**A table of density and mean nearest-neighbour distance for crystals of space group Pm**

The table below collects the density and mean nearest-neighbour distance for 10 crystals of space group Pm, computed with PET-MAD-S 1.6 in UPET 0.3.1. Keep in mind that the mean atomic mass is not an output of the calculations, because the formula fixes it.

```
crystal       mean atomic mass (u)  density (g/cm³)  mean nearest-neighbour distance (Å)
Ge4Bi3SbTe10                   129            6.462                                 2.84
AlIn2Sb2As                      96            5.170                                 2.63
Al2Tl2SbAsP2                    90            5.628                                 2.54
K2GeSnBr6                       75            3.504                                 2.74
Hf2TiTaSi8                      68            7.361                                 2.52
ZrHfTa2O8                       63            9.506                                 2.06
Hf2Ge3SnN8                      58            6.598                                 1.90
MgZn3SeS3                       49            3.885                                 2.36
Zn3CdO4                         47            6.044                                 1.99
Si5C3                           22            2.911                                 1.83
```

Of all the crystals here, Ge4Bi3SbTe10 gives the largest mean nearest-neighbour distance, 2.84 Å, and Si5C3 the smallest mean nearest-neighbour distance, 1.83 Å. Broadly, crystals with a larger mean nearest-neighbour distance also have a higher mean atomic mass, though not every pair follows this. Not every pair fits. With 2.74 Å, K2GeSnBr6 has a larger mean nearest-neighbour distance than AlIn2Sb2As (2.63 Å), and still its mean atomic mass of 75 u is lower than that of AlIn2Sb2As, 96 u.